Effective electron mass and effective hole mass in crystals of two elements, computed values

Using Elk 10.4.9 with WC, effective electron mass and effective hole mass were calculated for 6 crystals of two elements. The table gives the results. Geometries come from an earlier relaxation with PBE. Unlike the other columns, the mean atomic mass needs no calculation, only the formula.

```
crystal             electron mass (mₑ)  mean atomic mass (u)  hole mass (mₑ)
AlP (wurtzite)                   0.321                  29.0           0.427
BP (wurtzite)                    0.345                  20.9           0.363
AlP (zinc blende)                0.324                  29.0           0.341
InP (wurtzite)                   0.033                  72.9           0.095
GaP (wurtzite)                   0.172                  50.3           0.229
SiGe (zinc blende)               0.266                  50.4           0.126
```

Broadly, where the effective electron mass is larger, the mean atomic mass is lower. Not every pair fits. SiGe has 0.266 mₑ for the effective electron mass and GaP has 0.172 mₑ, but the mean atomic mass of SiGe (50.4 u) is higher than that of GaP (50.3 u). Of all entries, BP has the largest effective electron mass (0.345 mₑ) and InP the smallest (0.033 mₑ). Going down the group, with one element exchanged at each step, the effective electron mass falls every time: BP 0.345 mₑ, AlP (wurtzite) 0.321 mₑ, GaP 0.172 mₑ, InP 0.033 mₑ.